For 8 crystals of four elements, the table gives the band gaps as calculated with LDA using GPAW 26.7.0. Structural relaxation preceded these calculations and used PBE. The column of mean atomic mass is taken from the formula of each crystal. LDA usually gives band gaps below the measured values.

| crystal | band gap (eV) | mean atomic mass (u) |
|---|---|---|
| PtIrSiGe (Pm) | 0.000 | 122.0 |
| ZrMnOsMo (I-4m2) | 0.000 | 108.1 |
| HfNiPtSi2 (I-4m2) | 0.000 | 97.7 |
| In3SbAsP (P3m1) | 0.000 | 95.4 |
| Ba2HfTiO6 (P4mm) | 2.314 | 59.7 |
| ZrHf2MoO8 (Amm2) | 0.234 | 56.0 |
| LaScGaN3 (P3m1) | 0.658 | 49.3 |
| Al2GaIn3N6 (P3m1) | 0.356 | 46.0 |

As a rule, the mean atomic mass is lower where the band gap is larger, with some exceptions. Ba2HfTiO6 runs against this: its band gap is larger than that of Al2GaIn3N6 (2.314 eV against 0.356 eV), yet its mean atomic mass is higher (59.7 u against 46.0 u).